## Results for point defects in crystals that contain iridium: change in volume per atom and distance to the site's neighbours

The table lists the change in volume per atom and distance to the site's neighbours of 8 point defects in crystals that contain iridium, calculated with PBEsol in VASP 6.6.1.

```
crystal      crystal structure                                             defect  change in volume (%)  mean distance to neighbours (Å)
LuIr                 CsCl type                                             25% Sc                -2.641                            2.846
Ir                         fcc                         Co-doped, cell of 27 atoms                -0.876                            2.686
Al3CuIr2Ru2              I-4m2                                           8.33% Ge                 0.122                            2.559
IrSb3                     Im-3                         Pd-doped, cell of 32 atoms                 0.913                            2.653
PdIr2                   I4/mmm  11.1% In, −0.8% biaxial strain in the (001) plane                 1.127                            2.769
BaIr2B2                 I4/mmm                          O-doped, cell of 25 atoms                 2.087                            2.378
Ti3IrSi4                    Pm                                             25% Ge                 2.463                            2.600
IrO2                      Pa-3                                            6.25% P                 3.732                            2.053
```

Crystals with a larger distance to the site's neighbours tend to have a smaller change in volume per atom, though not without exception. The tendency does not hold for PdIr2 with 11.1% In and Al3CuIr2Ru2 with 8.33% Ge. Although PdIr2 with 11.1% In has a larger distance to the site's neighbours (2.769 Å against 2.559 Å), its change in volume per atom is larger (1.127 % against 0.122 %). At 3.732 %, the change in volume per atom of IrO2 with 6.25% P is the largest in the set. The change in volume per atom of LuIr with 25% Sc, -2.641 %, is the smallest.